### Computed formation energy and lattice parameter a for crystals of space group Pm-3m that contain chlorine

Below: formation energy and lattice parameter a for 11 crystals of space group Pm-3m that contain chlorine, as calculated with PBE in GPAW 26.7.0.

```
crystal   formation energy (eV/atom)   a (Å)
Cu4Br3Cl                      -0.165  5.3584
Ag4I3Cl                       -0.307  6.0509
Ag4Br3Cl                      -0.397  5.7895
Li4I3Cl                       -1.397  5.8573
Na4I3Cl                       -1.466  6.3691
Li4Br3Cl                      -1.669  5.4298
K4I3Cl                        -1.678  7.0095
Na4Br3Cl                      -1.700  5.9546
K4Br3Cl                       -1.879  6.6120
Rb4Br3Cl                      -1.880  6.9438
CsK3Cl4                       -1.973  6.5924
```

- K4I3Cl came out with the largest lattice parameter a (7.0095 Å), while Cu4Br3Cl had the smallest lattice parameter a (5.3584 Å).
- The table showed a tendency for the lattice parameter a to be smaller in crystals whose formation energy was higher.
- Ag4I3Cl and Li4Br3Cl were one exception. Although Ag4I3Cl had the higher formation energy (-0.307 eV/atom, against -1.669 eV/atom for Li4Br3Cl), its lattice parameter a of 6.0509 Å was larger than the 5.4298 Å of Li4Br3Cl.
- Another exception was found for K4I3Cl and CsK3Cl4. K4I3Cl showed a higher formation energy than CsK3Cl4, -1.678 eV/atom against -1.973 eV/atom, while its lattice parameter a was larger, 7.0095 Å against 6.5924 Å.
- The lattice parameter a of Li4Br3Cl (5.4298 Å) differed clearly from that of K4I3Cl (7.0095 Å), even though their formation energy was nearly equal (-1.669 eV/atom and -1.678 eV/atom).